We report the formation energy and volume per atom of 9 crystals that contain magnesium. The values were obtained from PBE calculations in VASP. The mean atomic mass follows from the formula alone and does not come from the calculations.

| crystal | structure | mean atomic mass (u) | formation energy (eV/atom) | volume per atom (Å³) |
|---|---|---|---|---|
| Mg2WGeO6 | R3 | 40 | −2.145 | 11.4 |
| Mg3ZnO4 | P-6m2 | 25 | −2.364 | 11.5 |
| MgCdO2 | P4/mmm | 42 | −1.728 | 12.0 |
| Mg3Zn4O7 | R3m | 32 | −1.949 | 12.3 |
| Ba2MgFe4Si4 | Cmcm | 58 | −0.299 | 18.5 |
| Mg2Ni | antifluorite | 36 | 0.038 | 19.3 |
| CaMg4Fe | Pmma | 32 | 0.112 | 23.5 |
| Pr13Mg7Fe4 | R3m | 93 | 0.034 | 27.9 |
| Mg4CdTe4S | Imm2 | 75 | −0.849 | 32.4 |

In most cases, the crystals with the higher formation energy also have the larger volume per atom. A departure from this pattern appears for Mg2Ni and Mg4CdTe4S. The formation energy is higher for Mg2Ni (0.038 eV/atom) than for Mg4CdTe4S (−0.849 eV/atom), yet the volume per atom is smaller for Mg2Ni (19.3 Å³) than for Mg4CdTe4S (32.4 Å³).

Volumes obtained with PBE are usually slightly larger than measured volumes. As a result, the densities are slightly too low.